The data set covers 9 point defects in crystals that contain zirconium. For each of them it gives the maximum gap near the Fermi level and maximum atomic spin moment, calculated with PBE using Quantum ESPRESSO.

| crystal | crystal structure | defect | max. gap near the Fermi level (eV) | max. spin moment of an atom (μB) |
|---|---|---|---|---|
| ZrHfO4 | P-4m2 | La-doped, cell of 24 atoms | 4.05 | 0.09 |
| Zr2HfTiO8 | Pm | Li interstitial, cell of 25 atoms | 3.29 | 0.51 |
| ZrSiO4 | I4_1/amd | N-doped, cell of 36 atoms | 3.13 | 0.51 |
| SrZrNb2O8 | C2 | Zr-on-Nb antisite (site 1 of 2), cell of 24 atoms | 3.11 | 0.15 |
| ZrTiO4 | Pmn2_1 | Al-doped, cell of 24 atoms | 3.04 | 0.18 |
| Li2ZrTeO6 | R3 | V-doped, cell of 40 atoms | 2.66 | 0.17 |
| BaZrO3 | Cmmm | 4.17% N, +0.8% biaxial strain in the (110) plane | 2.03 | 0.58 |
| Li2ZrWO6 | R3 | 16.7% N | 1.78 | 0.53 |
| ZrSi5N8 | I-4 | V-doped, cell of 28 atoms | 1.05 | 0.67 |

Across the table, a smaller maximum atomic spin moment is mostly found in crystals whose maximum gap near the Fermi level is larger. Not every pair follows this. The Li interstitial in Zr2HfTiO8 has a larger maximum gap near the Fermi level than V-doped Li2ZrTeO6, 3.29 eV against 2.66 eV, yet its maximum atomic spin moment is larger: 0.51 μB against 0.17 μB. Similar maximum gap near the Fermi level (3.13 eV for N-doped ZrSiO4, 3.11 eV for the Zr-on-Nb antisite in SrZrNb2O8) goes here with a clearly different maximum atomic spin moment (0.51 μB and 0.15 μB). The largest maximum gap near the Fermi level in the table belongs to La-doped ZrHfO4, at 4.05 eV, and the smallest to V-doped ZrSi5N8, at 1.05 eV.